For 8 crystals of three elements, the longitudinal speed of sound, maximum zone-centre phonon frequency without LO shift and Debye temperature have been calculated with PBEsol, using GPAW 26.7.0. The results are collected in the table below.

| crystal | structure | longitudinal speed of sound (km/s) | max. phonon at Γ, no LO shift (cm⁻¹) | elastic Debye temperature (K) |
|---|---|---|---|---|
| AlRu2Mo | Heusler | 6.35 | 320.4 | 436.47 |
| Ca2PbN2 | I4/mmm | 5.20 | 516.5 | 404.48 |
| SnSO | P2_13 | 4.81 | 518.4 | 253.03 |
| CsPbBr3 | cubic perovskite | 2.66 | 91.7 | 131.97 |
| LaLuF6 | P2/m | 4.63 | 448.4 | 326.42 |
| Cd3HgSe4 | P-43m | 3.41 | 183.8 | 171.52 |
| TiCrH | Amm2 | 7.01 | 1802.6 | 561.54 |
| TaVRu2 | P4/mmm | 5.53 | 251.8 | 356.16 |

The highest Debye temperature in the table belongs to TiCrH (561.54 K), the lowest to CsPbBr3 (131.97 K). The table shows a tendency for longitudinal speed of sound and Debye temperature to increase together, though not without exceptions. This does not hold for SnSO and LaLuF6. The longitudinal speed of sound is 4.81 km/s for SnSO and 4.63 km/s for LaLuF6, while the Debye temperature is 253.03 K and 326.42 K, so the Debye temperature of SnSO is lower.